**Table of outward shift of the neighbours and maximum shift of a host atom for point defects in crystals that contain tin**

The outward shift of the neighbours and maximum shift of a host atom in this table belong to 12 point defects in crystals that contain tin and result from calculations with GFN1-xTB in tblite 0.8.0.

| crystal | crystal structure | defect | mean outward shift of neighbours (Å) | max. shift of a host atom (Å) |
|---|---|---|---|---|
| Si5Ge4Sn3 | P3m1 | Si vacancy (site 2 of 5), cell of 35 atoms | −0.492 | 2.043 |
| Si4Ge3Sn | R3m | Si vacancy (site 3 of 4), cell of 31 atoms | −0.655 | 0.710 |
| Si3Ge2SnC2 | P3m1 | Ge vacancy (site 2 of 2), cell of 31 atoms | −0.485 | 0.566 |
| SiGe7Sn2 | Cm | Sn vacancy (next to 3 Ge and 1 Si), cell of 29 atoms | −0.092 | 0.443 |
| Si7SnC8 | Pm | C-on-Si antisite (site 5 of 7), cell of 32 atoms | −0.248 | 0.279 |
| Si7Ge7Sn2 | C2 | Sn-on-Si antisite (next to 1 Ge and 3 Si), cell of 32 atoms | 0.200 | 0.265 |
| Si5Sn | I-4m2 | Si-on-Sn antisite, cell of 30 atoms | −0.200 | 0.200 |
| Ge7Sn | Pmm2 | Sn-on-Ge antisite (site 3 of 7), cell of 32 atoms | 0.129 | 0.196 |
| GeSn | wurtzite | Sn-on-Ge antisite, cell of 36 atoms | 0.152 | 0.170 |
| Si3Ge2Sn | P3m1 | Ge-on-Si antisite (next to 1 Ge and 3 Sn), cell of 24 atoms | 0.052 | 0.100 |
| Ge9Sn | R3m | Ge vacancy (site 4 of 9), cell of 29 atoms | −0.072 | 0.088 |
| Si2Ge3Sn | P3m1 | Ge-on-Si antisite (site 2 of 2), cell of 24 atoms | 0.031 | 0.034 |

In general, a larger outward shift of the neighbours goes with a smaller maximum shift of a host atom in this table. The Sn-on-Si antisite in Si7Ge7Sn2 and the Ge vacancy in Ge9Sn go against the tendency. The outward shift of the neighbours of the Sn-on-Si antisite in Si7Ge7Sn2 is larger (0.200 Å, compared with −0.072 Å), and still its maximum shift of a host atom is larger: 0.265 Å compared with 0.088 Å.